### Calculated density of states near the Fermi level and net spin moment per atom across crystals of three elements

The table lists the density of states near the Fermi level and net spin moment per atom of 7 crystals of three elements, which we calculate with BLYP in SIESTA 5.4.2. The formula alone fixes the mean atomic mass, so the calculations do not affect it.

| crystal | mean atomic mass (u) | DOS within 0.2 eV of the Fermi level (states/eV per atom) | net moment per atom (μB) |
|---|---|---|---|
| Mg2CuO3 (Immm) | 26.7 | 0.58 | 0.0 |
| TiVO4 (Cmmm) | 27.1 | 0.52 | 0.2 |
| V3CrO6 (R3) | 30.1 | 1.06 | 0.1 |
| Mn3CrO6 (R3) | 31.3 | 0.48 | 0.3 |
| NbVO4 (Cmmm) | 34.6 | 0.61 | 0.3 |
| HfVO4 (Cmmm) | 48.9 | 0.44 | 0.2 |
| CoAgO2 (P4/mmm) | 49.7 | 1.23 | 0.8 |

The net spin moment per atom ranges from 0.0 μB for Mg2CuO3 to 0.8 μB for CoAgO2. Where the mean atomic mass is higher, the net spin moment per atom is usually larger too. HfVO4 and Mn3CrO6 run against this tendency: HfVO4 has the higher mean atomic mass of the two (48.9 u against 31.3 u), yet its net spin moment per atom, 0.2 μB, is smaller than that of Mn3CrO6, 0.3 μB.